# Crystals of two elements, with calculated density, volume per atom, degree of spin polarisation near the Fermi level and maximum atomic spin moment

Each row holds one of 7 crystals of two elements. The columns give the density, volume per atom, degree of spin polarisation near the Fermi level and maximum atomic spin moment, calculated with rSCAN in GPAW.

```
crystal            density (g/cm³)  volume per atom (Å³)  degree of spin polarisation (%)  max. spin moment of an atom (μB)
NiO (CsCl type)                7.2                   8.7                              100                              1.53
NiO (zinc blende)              5.7                  10.9                              100                              1.63
FeO (rock salt)                6.1                   9.8                              100                              3.61
Co3Ni (I4/mmm)                 9.1                  10.7                               66                              1.99
VPd3 (Cu3Au type)             10.5                  14.6                               63                              1.59
CoSi (CsCl type)               6.8                  10.7                               45                              0.94
AuIr (CsCl type)              20.1                  16.0                                8                              0.84
```

- The density and the degree of spin polarisation near the Fermi level tend to move in opposite directions. Where the density is higher, the degree of spin polarisation near the Fermi level is mostly lower.
- Against the trend, the degree of spin polarisation near the Fermi level of Co3Ni is higher than that of CoSi, at 66 % against 45 %. This holds although the density of Co3Ni is higher, at 9.1 g/cm³ against 6.8 g/cm³.
- A mean degree of spin polarisation near the Fermi level of 100 % holds for the 3 crystals that contain oxygen. The remaining crystals give a mean of 46 %.